## Silicon interstitials: maximum shift of a host atom, maximum gap near the Fermi level and defect formation energy

For 7 silicon interstitials, the maximum shift of a host atom, maximum gap near the Fermi level and defect formation energy were calculated with r2SCAN, using VASP. The values are given in the table below.

<table>
<tr><th>crystal</th><th>crystal structure</th><th>defect</th><th>max. shift of a host atom (Å)</th><th>max. gap near the Fermi level (eV)</th><th>defect formation energy (eV)</th></tr>
<tr><td>Si5GeSn2</td><td>P-42m</td><td>Si interstitial, cell of 33 atoms</td><td>0.06</td><td>0.386</td><td>3.93</td></tr>
<tr><td>Si3Ge5</td><td>Pmm2</td><td>Si interstitial, cell of 33 atoms</td><td>0.07</td><td>0.644</td><td>4.54</td></tr>
<tr><td>Si</td><td>diamond</td><td>Si interstitial, cell of 55 atoms</td><td>0.08</td><td>0.722</td><td>4.16</td></tr>
<tr><td>Si3Ge4Sn</td><td>P-43m</td><td>Si interstitial, cell of 33 atoms</td><td>0.14</td><td>0.289</td><td>4.41</td></tr>
<tr><td>Si15Ge</td><td>Amm2</td><td>Si interstitial, cell of 33 atoms</td><td>0.14</td><td>0.564</td><td>4.28</td></tr>
<tr><td>SiC</td><td>P6_3mc</td><td>Si interstitial, cell of 49 atoms</td><td>0.22</td><td>0.291</td><td>10.20</td></tr>
<tr><td>YScSi2O7</td><td>C2</td><td>Si interstitial, cell of 34 atoms</td><td>1.27</td><td>2.184</td><td>5.30</td></tr>
</table>

A higher defect formation energy tends to go with a larger maximum shift of a host atom in this table. An exception is found in the Si interstitial in Si3Ge5 and the Si interstitial in Si15Ge: the Si interstitial in Si3Ge5 has the higher defect formation energy of the two (4.54 eV against 4.28 eV), yet its maximum shift of a host atom is smaller than that of the Si interstitial in Si15Ge (0.07 Å against 0.14 Å). Taken together, the 4 crystals that contain germanium give a mean defect formation energy of 4.29 eV, the remaining ones a mean of 6.55 eV. All defects were treated as neutral. Their energies are given for atoms exchanged with the pure elements.